Point defects in crystals that contain nitrogen: maximum shift of a host atom, outward shift of the neighbours and density of states near the Fermi level

This table covers 9 point defects in crystals that contain nitrogen and gives maximum shift of a host atom, outward shift of the neighbours and density of states near the Fermi level for each. The values come from r2SCAN calculations run in VASP.

```
crystal     crystal structure                                                     defect  max. shift of a host atom (Å)  mean outward shift of neighbours (Å)  DOS within 0.4 eV of the Fermi level (states/eV per atom)
ZrHf3N4                 Pm-3m                 N vacancy (next to 6 Hf), cell of 31 atoms                          0.045                                 −0.04                                                       0.30
Hf3CN2                   C2/m                          N-on-C antisite, cell of 24 atoms                          0.025                                  0.02                                                       0.26
TiMoN2               P6_3/mmc                        Ti-on-Mo antisite, cell of 32 atoms                          0.019                                 −0.01                                                       0.43
Ti8CN3                  P-4m2                  N vacancy (site 2 of 2), cell of 23 atoms                          0.082                                  0.03                                                       0.65
Zr3Hf2NbN6               P2/m  N vacancy (next to 2 Hf, 2 Nb and 2 Zr), cell of 23 atoms                          0.038                                  0.02                                                       0.31
Ti2N                 P4_2/mnm                                N vacancy, cell of 23 atoms                          0.066                                  0.03                                                       0.56
TiVCN                  P4/mmm                          N-on-C antisite, cell of 32 atoms                          0.112                                  0.06                                                       0.50
YIn3N4                  Pm-3m                               In vacancy, cell of 31 atoms                          0.202                                  0.19                                                       0.53
MgHf2IN3               P4/mmm                  N vacancy (6-fold site), cell of 27 atoms                          0.237                                  0.09                                                       0.22
```

The maximum shift of a host atom of the N vacancy in MgHf2IN3 is the largest here, at 0.237 Å. That of the Ti-on-Mo antisite in TiMoN2 is the smallest, at 0.019 Å. Crystals with a larger outward shift of the neighbours tend to have a larger maximum shift of a host atom. The N-on-C antisite in Hf3CN2 breaks the tendency. With 0.02 Å, its outward shift of the neighbours is larger than the −0.04 Å of the N vacancy in ZrHf3N4. Its maximum shift of a host atom of 0.025 Å is smaller than the 0.045 Å of the N vacancy in ZrHf3N4.